**Crystals of space group P6_3/mmc that contain copper: calculated density of states near the Fermi level and formation energy**

The following values of density of states near the Fermi level and formation energy were obtained from r2SCAN calculations in GPAW 26.7.0 for 9 crystals of space group P6_3/mmc that contain copper.

| crystal | DOS within 0.2 eV of the Fermi level (states/eV per atom) | formation energy (eV/atom) |
|---|---|---|
| AlCu3 | 0.29 | −0.1972 |
| VCu3 | 0.86 | 0.1607 |
| KCuP | 0.62 | −0.3226 |
| In3Cu | 0.37 | 0.1433 |
| CaCuSb | 0.12 | −0.7952 |
| MgCuSb | 0.11 | −0.1600 |
| CoCu3 | 0.67 | 0.1823 |
| InCu2 | 0.17 | 0.0431 |
| CaCuP | 0.10 | −0.9925 |

The density of states near the Fermi level ranges from 0.10 states/eV per atom for CaCuP to 0.86 states/eV per atom for VCu3. In most cases, the crystals with a higher formation energy are also those with a higher density of states near the Fermi level. The tendency does not hold for every pair. For InCu2, the formation energy is higher than for KCuP (0.0431 eV/atom and −0.3226 eV/atom), but the density of states near the Fermi level is lower (0.17 states/eV per atom and 0.62 states/eV per atom).